## A survey of minimum direct gap, transverse speed of sound and Young's modulus in crystals that contain aluminium

For 7 crystals that contain aluminium, we collect here the minimum direct gap, transverse speed of sound and Young's modulus as calculated with PBE using VASP 6.6.1.

```
crystal	structure	minimum direct gap (eV)	transverse speed of sound (km/s)	Young's modulus (GPa)
AlGaCu2O4	C2/m	1.4	3.50	177
InAlN2	P-4m2	1.0	3.82	202
LaYScAlO6	R3	4.5	3.90	211
Al2BAs2P	Imm2	0.7	3.92	135
Al6Sb2As3P	P3m1	0.4	3.10	88
YAl2N3	P-3m1	1.5	4.87	290
Y2ScAlN4	R3m	1.2	4.43	255
```

There is a general trend for the Young's modulus to be higher where the minimum direct gap is larger. Not every crystal follows this pattern. Compare AlGaCu2O4 and InAlN2, whose minimum direct gap values are 1.4 eV and 1.0 eV, respectively. Although the minimum direct gap of AlGaCu2O4 is larger, its Young's modulus (177 GPa) is lower than that of InAlN2 (202 GPa). Splitting the table helps here: the 3 crystals that contain yttrium average 2.4 eV in minimum direct gap, the remaining ones 0.9 eV. Among these crystals, LaYScAlO6 has the largest minimum direct gap at 4.5 eV, while Al6Sb2As3P has the smallest at 0.4 eV.